# Crystals of space group R3m: elastic constant C33, transverse speed of sound, volume per atom and bulk modulus

I ran PET-OMat-S calculations in UPET 0.3.1 for 9 crystals of space group R3m. The table gives their elastic constant C33, transverse speed of sound, volume per atom and bulk modulus.

| crystal | C33 (GPa) | transverse speed of sound (km/s) | volume per atom (Å³) | bulk modulus (GPa) |
|---|---|---|---|---|
| Nb4MoCN4 | 370 | 3.184 | 11.03 | 235 |
| Hf2Ti2N3 | 386 | 3.083 | 12.07 | 202 |
| Mn2NiCu | 337 | 3.221 | 11.02 | 167 |
| Si8PbC | 101 | 2.673 | 19.96 | 75 |
| Zn5SeS4 | 129 | 2.767 | 20.87 | 67 |
| Mg2Zn5CdS8 | 116 | 2.706 | 21.62 | 62 |
| AlGa4Sb3As2 | 104 | 2.472 | 27.62 | 49 |
| MgHg4Te2Se3 | 62 | 1.416 | 32.47 | 38 |
| Cd5Te4Se | 62 | 1.574 | 35.02 | 36 |

Crystals with a higher bulk modulus mostly have a smaller volume per atom. It is a tendency, not a strict rule. Nb4MoCN4 is one case that doesn't fit. Its bulk modulus of 235 GPa is higher than the 167 GPa of Mn2NiCu. Its volume per atom of 11.03 Å³ is larger than the 11.02 Å³ of Mn2NiCu.